# Maximum gap near the Fermi level, outward shift of the neighbours and maximum shift of a host atom across point defects in crystals that contain arsenic

This section reports the maximum gap near the Fermi level, outward shift of the neighbours and maximum shift of a host atom of 10 point defects in crystals that contain arsenic. The values were computed at the r2SCAN level using VASP.

| crystal | crystal structure | defect | max. gap near the Fermi level (eV) | mean outward shift of neighbours (Å) | max. shift of a host atom (Å) |
|---|---|---|---|---|---|
| AlIn2As3 | I-4m2 | In vacancy, cell of 29 atoms | 0.80 | −0.28 | 0.4 |
| BAs | – | As-on-B antisite, sheet, cell of 32 atoms | 1.37 | 0.04 | 0.6 |
| In2AsP | P-4m2 | P vacancy, cell of 31 atoms | 0.74 | −0.22 | 0.2 |
| Al3In2As5 | R3m | As-on-Al antisite (site 3 of 3), cell of 30 atoms | 0.64 | 0.14 | 0.2 |
| AlGaAsP | Pmm2 | Al-on-P antisite, cell of 32 atoms | 0.62 | 0.12 | 0.2 |
| GaInAs2 | R3m | Ga vacancy, cell of 27 atoms | 0.28 | −0.59 | 2.2 |
| Al3AsP2 | Imm2 | Al vacancy (next to 2 As and 2 P), cell of 29 atoms | 1.41 | −0.11 | 0.3 |
| Ga5SbAs4 | Cm | Ga-on-As antisite (site 2 of 4), cell of 30 atoms | 0.55 | −0.03 | 0.1 |
| Ga3AsP2 | Cm | Ga-on-As antisite (site 2 of 2), cell of 36 atoms | 0.81 | 0.01 | 0.1 |
| BiAsO4 | P2_1/c | O vacancy (site 3 of 4), cell of 23 atoms | 3.62 | −0.22 | 0.2 |

The maximum gap near the Fermi level and the maximum shift of a host atom appear to vary independently of each other within this set. The maximum gap near the Fermi level ranges from 0.28 eV for the Ga vacancy in GaInAs2 to 3.62 eV for the O vacancy in BiAsO4.